## A table of ionisation energy, band gap and electron affinity for films that contain gallium

Collected here are the ionisation energy, band gap and electron affinity of 17 films that contain gallium, as obtained from PBE0@PBE calculations in GPAW. Structural relaxation had already been done with PBEsol, and the calculations use those structures.

| crystal | crystal structure | film | ionisation energy (eV) | band gap (eV) | electron affinity (eV) |
|---|---|---|---|---|---|
| CsGaSe3(010) | P2_1/c | 19.2 Å | 5.327 | 3.522 | 1.8 |
| AlGaSbP(11-20) | R3m | 8.2 Å | 5.650 | 2.072 | 3.6 |
| GaAs(10-10) | wurtzite | 6.9 Å | 5.674 | 2.369 | 3.3 |
| AlGaIn3As5(010) | Cm | 8.4 Å | 5.712 | 2.251 | 3.5 |
| Al2GaBSb2As2(010) | Cm | 10.0 Å | 5.731 | 1.909 | 3.8 |
| GaIn2AsP2(010) | Imm2 | 8.2 Å | 5.748 | 2.356 | 3.4 |
| GaIn2As2P(010) | Cm | 8.3 Å | 5.764 | 2.457 | 3.3 |
| AlGa2As3(010) | Imm2 | 18.1 Å | 5.803 | 2.178 | 3.6 |
| Ga3As2P(11-20) | P3m1 | 7.9 Å | 5.835 | 2.353 | 3.5 |
| Ga5SbAs4(100) | Imm2 | 4.1 Å | 5.858 | 2.713 | 3.1 |
| Ga2AsP(11-20) | R3m | 5.9 Å | 5.888 | 1.503 | 4.4 |
| Al2GaIn3As3P3(010) | Cm | 12.3 Å | 5.952 | 2.422 | 3.5 |
| AlGa2AsP2(11-20) | P3m1 | 5.9 Å | 6.151 | 1.651 | 4.5 |
| AlGaB2N4(11-20) | P3m1 | 5.7 Å | 6.311 | 4.052 | 2.3 |
| Al2GaP3(11-20) | P3m1 | 5.8 Å | 6.405 | 1.753 | 4.7 |
| Li3Al2GaO6(100) | C2/m | 8.7 Å | 6.762 | 4.884 | 1.9 |
| GaN(10-10) | wurtzite | 11.0 Å | 6.881 | 3.525 | 3.4 |

Of all the entries, Li3Al2GaO6(100) reaches the largest band gap and Ga2AsP(11-20) the smallest band gap, at 4.884 eV and 1.503 eV respectively. A tendency can be seen for the band gap to be smaller in crystals whose electron affinity is larger. For Al2GaIn3As3P3(010) and GaIn2AsP2(010) the tendency does not hold. With 3.5 eV, the electron affinity of Al2GaIn3As3P3(010) is larger than the 3.4 eV of GaIn2AsP2(010), yet its band gap, 2.422 eV, is larger than 2.356 eV. Another counterexample is provided by AlGaB2N4(11-20) and CsGaSe3(010). With 2.3 eV, AlGaB2N4(11-20) has a larger electron affinity than CsGaSe3(010), which has 1.8 eV, but the band gap of AlGaB2N4(11-20), 4.052 eV, is larger than that of CsGaSe3(010), 3.522 eV. Taken on their own, the 11 crystals that contain arsenic give a mean band gap of 2.197 eV, against 3.301 eV for the rest.